Here we look at 11 crystals of space group P6_3mc. For each one the table gives band gap, mean nearest-neighbour distance and formation energy, calculated with TPSS using VASP 6.6.1.

```
crystal  band gap (eV)  mean nearest-neighbour distance (Å)  formation energy (eV/atom)
MgO                3.6                               1.9844                       -2.68
MgS                3.6                               2.4611                       -1.50
MgSe               2.8                               2.5895                       -1.34
MoN                0.0                               2.1573                       -0.45
SiC                2.0                               1.8886                       -0.37
KSnSb              0.4                               3.1472                       -0.36
KGeSb              0.4                               2.9653                       -0.28
TiSi2C3            1.1                               1.9163                       -0.23
HfSi2C3            0.9                               1.9370                       -0.16
LiRuN              0.3                               2.0745                        0.00
NbSiC2             0.0                               1.9634                        0.11
```

The band gap and the formation energy tend to move in opposite directions. A crystal with a larger band gap usually has a lower formation energy. Not every pair fits. Compare HfSi2C3 (band gap 0.9 eV, formation energy -0.16 eV/atom) with MoN (band gap 0.0 eV, formation energy -0.45 eV/atom). The band gap is larger for HfSi2C3, and yet the formation energy is higher.